The band gap and ionisation energy shown for these 13 films with (110) faces are calculated values, obtained with WC in SIESTA. The atomic positions and cell shapes were taken from PBEsol relaxations done beforehand.

| crystal | crystal structure | film | band gap (eV) | ionisation energy (eV) |
|---|---|---|---|---|
| TiPdSi(110) | half-Heusler | 10.3 Å | 0.17 | 3.908 |
| AlAs(110) | zinc blende | 6.0 Å | 0.22 | 5.277 |
| GaCuTe2(110) | I-42d | 6.4 Å | 0.27 | 4.864 |
| HgSe(110) | zinc blende | 13.1 Å | 0.41 | 5.304 |
| In2PN(110) | Pmc2_1 | 13.3 Å | 0.54 | 5.081 |
| InAs(110) | zinc blende | 8.6 Å | 0.96 | 4.895 |
| MgSiAs2(110) | I-42d | 12.6 Å | 0.97 | 5.169 |
| SiGe(110) | zinc blende | 9.8 Å, H-capped | 1.07 | 4.477 |
| GaN(110) | zinc blende | 8.1 Å | 1.60 | 5.712 |
| SiC(110) | zinc blende | 7.7 Å, H-capped | 1.97 | 5.137 |
| Ge3Sn(110) | C2/m | 4.0 Å, H-capped | 2.31 | 5.347 |
| ZrHfO4(110) | I4_1/a | 3.6 Å | 3.65 | 6.073 |
| Sc2Si2O7(110) | C2/m | 5.1 Å | 3.68 | 6.885 |

In most rows, ionisation energy and band gap move together: a higher ionisation energy usually comes with a larger band gap. AlAs(110) and SiGe(110) do not fit the pattern. The ionisation energy of AlAs(110), 5.277 eV, is higher than that of SiGe(110), 4.477 eV, but its band gap is smaller: 0.22 eV versus 1.07 eV.

HgSe(110) and SiC(110) likewise do not follow the rule. The ionisation energy of HgSe(110) is 5.304 eV and thus higher than that of SiC(110) at 5.137 eV, whereas the band gap of HgSe(110), 0.41 eV, is smaller than that of SiC(110), 1.97 eV. TiPdSi(110) has the lowest ionisation energy in the set, 3.908 eV, while that of Sc2Si2O7(110) is the highest, at 6.885 eV.